# Table of longitudinal speed of sound and shear modulus for crystals that contain sulfur

For 15 crystals that contain sulfur, the table gives the longitudinal speed of sound and shear modulus as calculated with PET-OMat-S in UPET.

| crystal | structure | longitudinal speed of sound (km/s) | shear modulus (GPa) |
|---|---|---|---|
| HfZnCu2S4 | I-4 | 4.468 | 21.3 |
| AlAgSeS | Cc | 4.313 | 18.4 |
| Mg2InCuS4 | I-42m | 5.210 | 22.4 |
| Cd3CoSe2S2 | Amm2 | 3.866 | 17.6 |
| ZnCd2Hg3Te3S3 | Cm | 3.118 | 15.1 |
| Ag4SiGeS6 | P1 | 3.974 | 15.6 |
| MgAg2HgAs2S6 | P1 | 3.134 | 14.0 |
| Be3Hg2Se3S2 | R3m | 4.105 | 29.4 |
| NiGeTeS | R3m | 4.093 | 29.0 |
| Al2GaInSe2S4 | Pm | 3.482 | 12.3 |
| MnPdS2 | Pmm2 | 3.815 | 12.3 |
| ZrSnS4 | P-4m2 | 4.210 | 23.5 |
| ZnHg8Te6S3 | P31m | 2.821 | 14.0 |
| MnAlSbS | R3m | 4.468 | 20.8 |
| MgZn3Te2SeS | Pm | 4.066 | 21.7 |

Although Be3Hg2Se3S2 and MgZn3Te2SeS match closely in longitudinal speed of sound, at 4.105 km/s and 4.066 km/s, their shear modulus is clearly different, 29.4 GPa against 21.7 GPa. In most cases, a crystal with a higher longitudinal speed of sound also has a higher shear modulus. MnAlSbS goes against this tendency. Its longitudinal speed of sound is higher than that of NiGeTeS (4.468 km/s against 4.093 km/s), yet its shear modulus, 20.8 GPa, is lower than the 29.0 GPa of NiGeTeS.